This table collects calculated electronic permittivity and transverse speed of sound for 13 crystals of space group Pm, obtained with PBEsol in VASP.

| crystal | electronic relative permittivity | transverse speed of sound (km/s) |
|---|---|---|
| K2IClO6 | 2.714 | 1.822 |
| Li4H8Br3ClO4 | 2.985 | 2.467 |
| LiCuBrCl | 3.918 | 1.525 |
| Li6AsPO8 | 2.713 | 3.720 |
| CaHfTiPbO6 | 5.539 | 2.540 |
| Mg4Te2SeS | 5.207 | 1.970 |
| ScAl2GaN4 | 5.565 | 4.489 |
| Mg3CdTe4 | 6.188 | 1.650 |
| YScAlGaN4 | 6.349 | 2.988 |
| K2Y2SO3 | 4.037 | 3.066 |
| Sr3CaBr2N2 | 5.135 | 2.650 |
| Ta2NbSbO10 | 4.136 | 2.079 |
| La2Br5Cl | 4.527 | 1.823 |

No clear tendency links the electronic permittivity of these crystals to their transverse speed of sound. The transverse speed of sound of K2IClO6 is 1.822 km/s and that of Li6AsPO8 is 3.720 km/s, although their electronic permittivity is nearly the same: 2.714 against 2.713. The highest transverse speed of sound in the table belongs to ScAl2GaN4 (4.489 km/s), the lowest to LiCuBrCl (1.525 km/s).